### Crystals of space group P-3m1 that contain selenium: minimum direct gap, lattice parameter c and mean nearest-neighbour distance

The table lists the minimum direct gap, lattice parameter c and mean nearest-neighbour distance of 6 crystals of space group P-3m1 that contain selenium, calculated with LAK in VASP 6.6.1.

```json
[
  {"crystal": "Ba3SeO2", "minimum direct gap (eV)": 2.29, "c (Å)": 10.4269, "mean nearest-neighbour distance (Å)": 2.9300},
  {"crystal": "Sr3SeO2", "minimum direct gap (eV)": 2.64, "c (Å)": 9.7672, "mean nearest-neighbour distance (Å)": 2.7416},
  {"crystal": "Ca3SeO2", "minimum direct gap (eV)": 2.35, "c (Å)": 9.1226, "mean nearest-neighbour distance (Å)": 2.5583},
  {"crystal": "K3NaSe2O8", "minimum direct gap (eV)": 4.64, "c (Å)": 7.4435, "mean nearest-neighbour distance (Å)": 1.9147},
  {"crystal": "AlAuSe2", "minimum direct gap (eV)": 0.93, "c (Å)": 7.0650, "mean nearest-neighbour distance (Å)": 2.6924},
  {"crystal": "Y2SeO2", "minimum direct gap (eV)": 3.14, "c (Å)": 6.8687, "mean nearest-neighbour distance (Å)": 2.4368}
]
```

The largest lattice parameter c in the table belongs to Ba3SeO2, at 10.4269 Å, and the smallest to Y2SeO2, at 6.8687 Å. A larger mean nearest-neighbour distance is, as a rule, accompanied by a larger lattice parameter c. The tendency does not hold for AlAuSe2 and Ca3SeO2. Although the mean nearest-neighbour distance of AlAuSe2, 2.6924 Å, is larger than that of Ca3SeO2, 2.5583 Å, its lattice parameter c of 7.0650 Å is smaller than the 9.1226 Å of Ca3SeO2.